## Density of states near the Fermi level and Fermi velocity of crystals that contain tin

For each of 17 crystals that contain tin, the workflow calculated the density of states near the Fermi level and Fermi velocity with r2SCAN, using GPAW 26.7.0. The results are collected in the following table. A prior relaxation with PBEsol provided the crystal structures on which these calculations are based.

| crystal | DOS within 0.2 eV of the Fermi level (states/eV per atom) | mean Fermi velocity (×10⁵ m/s) |
|---|---|---|
| SnP (rock salt) | 0.304 | 14.342 |
| CuAuSn2 (P-3m1) | 0.300 | 12.002 |
| Ag3Sn (Cu3Au type) | 0.301 | 11.875 |
| Zn2HgSn (F-43m) | 0.362 | 11.791 |
| Cu3Sn (Cu3Au type) | 0.263 | 11.486 |
| SnH2 (I4/mmm) | 0.214 | 10.757 |
| MgAuSn (half-Heusler) | 0.332 | 10.435 |
| GeSnPb2 (P3m1) | 0.556 | 7.760 |
| LiRh2Sn (Heusler) | 0.287 | 7.725 |
| TiSnC2 (R-3m) | 0.168 | 5.005 |
| SnP (P-3m1) | 0.177 | 4.919 |
| SiSn (R-3m) | 0.196 | 4.463 |
| FeOs2Sn (Heusler) | 0.538 | 4.401 |
| HfSn (CsCl type) | 1.176 | 3.724 |
| Sc2ZnSn (P4/mmm) | 0.509 | 3.401 |
| Pt3Sn (Cu3Au type) | 0.274 | 3.291 |
| FeIr2Sn (Heusler) | 1.078 | 2.680 |

Looking at the density of states near the Fermi level column, HfSn stands at the top with 1.176 states/eV per atom, whereas TiSnC2, at 0.168 states/eV per atom, has the lowest density of states near the Fermi level of the table. In this table, Fermi velocity and density of states near the Fermi level show no clear relation to each other.